Mean nearest-neighbour distance, effective hole mass, formation energy and density across crystals that contain calcium

This table gives calculated mean nearest-neighbour distance, effective hole mass, formation energy and density for 7 crystals that contain calcium. The calculations used PBEsol and were run in GPAW.

<table>
<tr><th>crystal</th><th>mean nearest-neighbour distance (Å)</th><th>hole mass (mₑ)</th><th>formation energy (eV/atom)</th><th>density (g/cm³)</th></tr>
<tr><td>CaCu2Te2 (P-3m1)</td><td>2.706</td><td>0.21</td><td>-0.6108</td><td>6.1</td></tr>
<tr><td>CaHfS3 (P3m1)</td><td>2.596</td><td>0.57</td><td>-1.6262</td><td>4.9</td></tr>
<tr><td>CaZnHgS3 (P3m1)</td><td>2.456</td><td>0.50</td><td>-0.9028</td><td>4.5</td></tr>
<tr><td>CaPbO2 (P-6m2)</td><td>2.450</td><td>0.73</td><td>-1.8764</td><td>7.5</td></tr>
<tr><td>SrCaO4 (I422)</td><td>1.834</td><td>1.14</td><td>-1.8710</td><td>4.3</td></tr>
<tr><td>CaHgC2O6 (R-3)</td><td>1.505</td><td>1.81</td><td>-1.6856</td><td>4.9</td></tr>
<tr><td>CaGeH2O4 (I-42d)</td><td>1.435</td><td>2.59</td><td>-1.9074</td><td>3.6</td></tr>
</table>

- By effective hole mass, CaGeH2O4 comes out on top with 2.59 mₑ and CaCu2Te2 at the bottom with 0.21 mₑ.
- Ordering the crystals by rising mean nearest-neighbour distance puts them roughly in order of falling effective hole mass.
- Compare CaHfS3 and CaZnHgS3. The mean nearest-neighbour distance is 2.596 Å for CaHfS3 and 2.456 Å for CaZnHgS3, so CaHfS3 has the larger mean nearest-neighbour distance. Still, its effective hole mass of 0.57 mₑ is larger than the 0.50 mₑ of CaZnHgS3.
- The 4 crystals that contain oxygen have a mean effective hole mass of 1.57 mₑ, the rest one of 0.43 mₑ.